For 12 point defects in crystals that contain indium, the density of states near the Fermi level and change in volume per atom were calculated with HISS in the unnamed plane-wave code and are given in the table.

```
crystal   crystal structure                      defect  DOS within 0.4 eV of the Fermi level (states/eV per atom)  change in volume (%)
In7Pd3                Im-3m  Ni-doped, cell of 40 atoms                                                      0.178                -0.863
Nb3In                 Pm-3n  Al-doped, cell of 32 atoms                                                      0.992                -0.752
La4InTe3             I4/mmm  Ga-doped, cell of 32 atoms                                                      0.314                -0.733
ScInTe2                 R3m  Bi-doped, cell of 28 atoms                                                      0.095                -0.475
InPt7                 Fm-3m  Cd-doped, cell of 64 atoms                                                      0.855                -0.084
Sc6In2O               Fm-3m  Cd-doped, cell of 36 atoms                                                      0.838                -0.052
In2Pt          antifluorite  Cd-doped, cell of 24 atoms                                                      0.342                 0.019
InAs              rock salt  Si-doped, cell of 32 atoms                                                      0.442                 0.079
InTe              rock salt  Sn-doped, cell of 32 atoms                                                      0.377                 0.489
Sc9ZrIn2             P4/mmm   Y-doped, cell of 24 atoms                                                      0.940                 1.253
InSb                   Cmcm  Hg-doped, cell of 24 atoms                                                      0.303                 1.449
Zr3InN2            P6_3/mmc   S-doped, cell of 36 atoms                                                      0.321                 2.191
```

A density of states near the Fermi level of 0.992 states/eV per atom is calculated for Al-doped Nb3In, the highest value in the table. The lowest, 0.095 states/eV per atom, belongs to Bi-doped ScInTe2. Sorting by the density of states near the Fermi level does not bring the change in volume per atom into any recognisable order. A mean density of states near the Fermi level of 0.262 states/eV per atom is found for the 3 crystals that contain tellurium, compared with 0.579 states/eV per atom for the rest.